Calculated maximum atomic spin moment, density of states near the Fermi level and Fermi velocity of crystals of the CdI2 type

Listed below are 6 crystals of the CdI2 type together with their maximum atomic spin moment, density of states near the Fermi level and Fermi velocity. Each value is the result of an r2SCAN calculation performed in VASP 6.6.1. The atomic positions and cell parameters were fixed at the result of a preceding relaxation with rev-vdW-DF2.

\begin{tabular}{lrrr}
\hline
crystal & max. spin moment of an atom (μB) & DOS within 0.2 eV of the Fermi level (states/eV per atom) & mean Fermi velocity (×10⁵ m/s) \\
\hline
CrBr2 & 3.83 & 1.27 & 1.3 \\
FeTe2 & 2.02 & 0.95 & 3.0 \\
FeI2 & 3.50 & 0.89 & 1.4 \\
FeBr2 & 3.58 & 0.82 & 1.6 \\
ReTe2 & 1.55 & 0.58 & 4.8 \\
CrSe2 & 2.84 & 0.47 & 4.8 \\
\hline
\end{tabular}

The highest density of states near the Fermi level in the table belongs to CrBr2 (1.27 states/eV per atom), the lowest to CrSe2 (0.47 states/eV per atom). Crystals with a higher density of states near the Fermi level tend to have a lower Fermi velocity, although the relation is not strict. The tendency does not hold for FeTe2 and FeI2: with 0.95 states/eV per atom the density of states near the Fermi level of FeTe2 is higher than the 0.89 states/eV per atom of FeI2, while the Fermi velocity of FeTe2, 3.0 ×10⁵ m/s, is higher than that of FeI2, 1.4 ×10⁵ m/s.